Crystals that contain lithium: mean nearest-neighbour distance and formation energy

The mean nearest-neighbour distance and formation energy in this table come from MACE-MPA-0 calculations in MACE and cover 7 crystals that contain lithium. The mean atomic mass column comes from the chemical formula alone.

\begin{tabular}{lrrrr}
\hline
crystal & structure & mean atomic mass (u) & mean nearest-neighbour distance (Å) & formation energy (eV/atom) \\
\hline
LiPt7 & Fm-3m & 171.56 & 2.775 & -0.2491 \\
LiIn & CsCl type & 60.88 & 2.939 & -0.2901 \\
Li2AgSb & Cmcm & 60.88 & 2.785 & -0.4045 \\
LiCoAs & P4/nmm & 46.93 & 2.467 & -0.5021 \\
NaLiSb2Se4 & P2\_1/m & 73.67 & 2.744 & -0.6317 \\
LiInIr4O8 & F-43m & 72.76 & 2.088 & -0.9190 \\
NaLiO & P4/nmm & 15.31 & 2.147 & -1.5991 \\
\hline
\end{tabular}

The highest formation energy in the table belongs to LiPt7 (-0.2491 eV/atom), the lowest to NaLiO (-1.5991 eV/atom). Sorting by mean nearest-neighbour distance puts the crystals roughly, but not exactly, in order of rising formation energy. One exception is LiIn: its mean nearest-neighbour distance is larger than that of LiPt7 (2.939 Å against 2.775 Å), yet its formation energy is lower (-0.2901 eV/atom against -0.2491 eV/atom).